## A look at change in volume per atom and distance to the site's neighbours in point defects in crystals that contain aluminium

Here are 10 point defects in crystals that contain aluminium, with their change in volume per atom and distance to the site's neighbours as calculated with GAM using VASP 6.6.1.

```json
[
  {"crystal": "AlN", "crystal structure": "zinc blende", "defect": "Zn-doped, cell of 54 atoms", "change in volume (%)": 0.865, "mean distance to neighbours (Å)": 2.0441},
  {"crystal": "Al10WMo", "crystal structure": "P312", "defect": "Sn-doped, cell of 36 atoms", "change in volume (%)": 1.521, "mean distance to neighbours (Å)": 2.8233},
  {"crystal": "Mg2AlAgS4", "crystal structure": "I-42m", "defect": "Fe-doped, cell of 64 atoms", "change in volume (%)": -0.316, "mean distance to neighbours (Å)": 2.3950},
  {"crystal": "TiAlCu2", "crystal structure": "Heusler", "defect": "12.5% V", "change in volume (%)": -0.229, "mean distance to neighbours (Å)": 2.6259},
  {"crystal": "AlNi", "crystal structure": "CsCl type", "defect": "Bi-doped, cell of 32 atoms", "change in volume (%)": 5.582, "mean distance to neighbours (Å)": 2.7526},
  {"crystal": "Al6C3N2", "crystal structure": "R-3m", "defect": "P-doped, cell of 44 atoms", "change in volume (%)": 2.792, "mean distance to neighbours (Å)": 2.2006},
  {"crystal": "AlCo2Si2", "crystal structure": "P-3m1", "defect": "In-doped, cell of 45 atoms", "change in volume (%)": 1.527, "mean distance to neighbours (Å)": 2.4406},
  {"crystal": "Al5Mo", "crystal structure": "R-3c", "defect": "Si-doped, cell of 48 atoms", "change in volume (%)": -0.653, "mean distance to neighbours (Å)": 2.7233},
  {"crystal": "Al2Pt", "crystal structure": "antifluorite", "defect": "Sn-doped, cell of 48 atoms", "change in volume (%)": 1.429, "mean distance to neighbours (Å)": 2.7869},
  {"crystal": "Al4In4AsP7", "crystal structure": "P2", "defect": "Sn-doped, cell of 32 atoms", "change in volume (%)": 2.773, "mean distance to neighbours (Å)": 2.7253}
]
```

In this table, change in volume per atom and distance to the site's neighbours show no clear relation to each other. P-doped Al6C3N2 and Sn-doped Al4In4AsP7 have nearly the same change in volume per atom, 2.792 % and 2.773 %, but clearly different distances to the site's neighbours: 2.2006 Å and 2.7253 Å.